Each row is one of 7 crystals that contain chlorine. The columns give the bulk modulus, mean nearest-neighbour distance, refractive index and static permittivity. These are calculated values (PBEsol, VASP).

| crystal | bulk modulus (GPa) | mean nearest-neighbour distance (Å) | long-wavelength refractive index | static relative permittivity |
|---|---|---|---|---|
| Cs2TeBrCl5 (I4mm) | 11 | 2.82 | 1.9 | 7.8 |
| Na4MgCdCl8 (P2/m) | 28 | 2.62 | 1.7 | 7.7 |
| Sr2PCl (R-3m) | 34 | 3.02 | 2.4 | 13.7 |
| Ba3SrCl8 (Pm-3m) | 35 | 3.05 | 1.7 | 7.8 |
| LaYCl6 (P-6) | 40 | 2.83 | 2.0 | 9.4 |
| CaPbCl4 (R-3m) | 43 | 2.88 | 2.0 | 16.7 |
| LaClO (P4/nmm) | 80 | 2.61 | 2.1 | 15.5 |

LaClO has the smallest mean nearest-neighbour distance of all entries. Ba3SrCl8 has the largest mean nearest-neighbour distance. In this table, mean nearest-neighbour distance and static permittivity show no clear relation. Na4MgCdCl8 and LaClO have almost the same mean nearest-neighbour distance, 2.62 Å and 2.61 Å. Their static permittivity differs clearly: 7.7 for Na4MgCdCl8, 15.5 for LaClO.